## Formation energy, volume per atom, density and band gap of crystals of space group Cmcm that contain nitrogen

We calculated the formation energy, volume per atom, density and band gap of 7 crystals of space group Cmcm that contain nitrogen with r2SCAN, using the unnamed code. The results are shown in the table below.

| crystal | formation energy (eV/atom) | volume per atom (Å³) | density (g/cm³) | band gap (eV) |
|---|---|---|---|---|
| TiNb2N3 | -1.472 | 10.28 | 7.419 | 0.0 |
| YAl2N3 | -1.262 | 10.84 | 4.722 | 2.3 |
| YGa2N3 | -0.633 | 11.52 | 6.495 | 1.2 |
| YIn2N3 | -0.621 | 15.54 | 6.423 | 0.9 |
| Hf3AlN | -1.053 | 16.62 | 11.519 | 0.0 |
| Zr2HfAlN | -1.084 | 17.22 | 7.752 | 0.0 |
| BaCaZnN2 | -0.647 | 19.47 | 4.619 | 1.1 |

Comparing any two crystals in the table, the one with the larger band gap will usually have the lower density. This is a general pattern rather than a rule without exceptions. YAl2N3 does not follow this pattern. Its band gap of 2.3 eV is larger than the 1.1 eV of BaCaZnN2, yet its density, 4.722 g/cm³, is higher than that of BaCaZnN2 (4.619 g/cm³). Taking the mean band gap over the 3 crystals that contain yttrium gives 1.5 eV. For the remaining crystals, the mean is 0.3 eV.